**Computed elastic constant C13 and formation energy of crystals of space group P4/nmm**

Below are 7 crystals of space group P4/nmm with their elastic constant C13 and formation energy. All values are calculated: SevenNet-l3i5+D3(BJ), run in SevenNet 0.13.0.

| crystal | C13 (GPa) | formation energy (eV/atom) |
|---|---|---|
| RbTlO | 9 | −0.864 |
| ZnSnO2 | 10 | −1.204 |
| Na2InH4O4F | 26 | −1.496 |
| Na2InH4IO4 | 29 | −1.341 |
| Na2InH4BrO4 | 29 | −1.380 |
| LaBiTe2O | 34 | −1.589 |
| BaHgAsF | 37 | −1.780 |

The formation energy is highest for RbTlO, with −0.864 eV/atom, and lowest for BaHgAsF, with −1.780 eV/atom. Where the formation energy is higher, the elastic constant C13 is mostly lower. One exception: Na2InH4IO4 has a higher formation energy than Na2InH4O4F, −1.341 eV/atom against −1.496 eV/atom, but its elastic constant C13 is higher, 29 GPa against 26 GPa.